Density and mean nearest-neighbour distance of crystals that contain tin

For 13 crystals that contain tin, the density and mean nearest-neighbour distance were obtained from PBEsol calculations carried out with VASP, and the results are collected in the following table. The column for mean atomic mass follows from the formula of each crystal and does not depend on the calculations.

```json
[
  {"crystal": "Na2SnBi5", "structure": "I4/mmm", "mean atomic mass (u)": 151, "density (g/cm³)": 8.76, "mean nearest-neighbour distance (Å)": 3.4175},
  {"crystal": "HgSn2", "structure": "fluorite", "mean atomic mass (u)": 146, "density (g/cm³)": 8.61, "mean nearest-neighbour distance (Å)": 3.0154},
  {"crystal": "CaCdSn2", "structure": "Amm2", "mean atomic mass (u)": 97, "density (g/cm³)": 5.93, "mean nearest-neighbour distance (Å)": 3.0127},
  {"crystal": "GeSnTe2", "structure": "R3m", "mean atomic mass (u)": 112, "density (g/cm³)": 6.47, "mean nearest-neighbour distance (Å)": 2.9511},
  {"crystal": "Pd3Sn4", "structure": "R-3m", "mean atomic mass (u)": 113, "density (g/cm³)": 9.07, "mean nearest-neighbour distance (Å)": 2.6986},
  {"crystal": "KLaSn2S6", "structure": "P4/mmm", "mean atomic mass (u)": 61, "density (g/cm³)": 4.12, "mean nearest-neighbour distance (Å)": 2.6848},
  {"crystal": "Si2GeSn3", "structure": "I-4m2", "mean atomic mass (u)": 81, "density (g/cm³)": 4.91, "mean nearest-neighbour distance (Å)": 2.5675},
  {"crystal": "Si7Ge3Sn2", "structure": "Cm", "mean atomic mass (u)": 54, "density (g/cm³)": 3.99, "mean nearest-neighbour distance (Å)": 2.4137},
  {"crystal": "W3SnC", "structure": "Pm-3m", "mean atomic mass (u)": 136, "density (g/cm³)": 15.43, "mean nearest-neighbour distance (Å)": 2.2672},
  {"crystal": "Si7Ge2SnC2", "structure": "Cm", "mean atomic mass (u)": 40, "density (g/cm³)": 3.83, "mean nearest-neighbour distance (Å)": 2.1140},
  {"crystal": "SnPb3O8", "structure": "Immm", "mean atomic mass (u)": 72, "density (g/cm³)": 8.78, "mean nearest-neighbour distance (Å)": 2.1128},
  {"crystal": "BaSc2SnO6", "structure": "R32", "mean atomic mass (u)": 44, "density (g/cm³)": 5.53, "mean nearest-neighbour distance (Å)": 2.0500},
  {"crystal": "LaTiSnO6", "structure": "I-4", "mean atomic mass (u)": 45, "density (g/cm³)": 5.51, "mean nearest-neighbour distance (Å)": 2.0047}
]
```

The density ranges from 3.83 g/cm³ for Si7Ge2SnC2 to 15.43 g/cm³ for W3SnC. A higher density is usually accompanied by a higher mean atomic mass in this table.

Not every crystal fits. SnPb3O8 has a higher density than GeSnTe2 (8.78 g/cm³ against 6.47 g/cm³), but a lower mean atomic mass (72 u against 112 u). The difference in density between GeSnTe2 and SnPb3O8 is explained by the space the atoms occupy. The volume per atom of GeSnTe2 is 28.6 Å³ against 13.7 Å³, which more than offsets its heavier atoms. Similarly, whereas BaSc2SnO6 has a higher density than KLaSn2S6 (5.53 g/cm³ and 4.12 g/cm³ respectively), the mean atomic mass of BaSc2SnO6 is lower than that of KLaSn2S6, with values of 44 u and 61 u. Because each atom of KLaSn2S6 occupies 24.5 Å³, compared with 13.3 Å³ in BaSc2SnO6, KLaSn2S6 is less dense even though its atoms are heavier.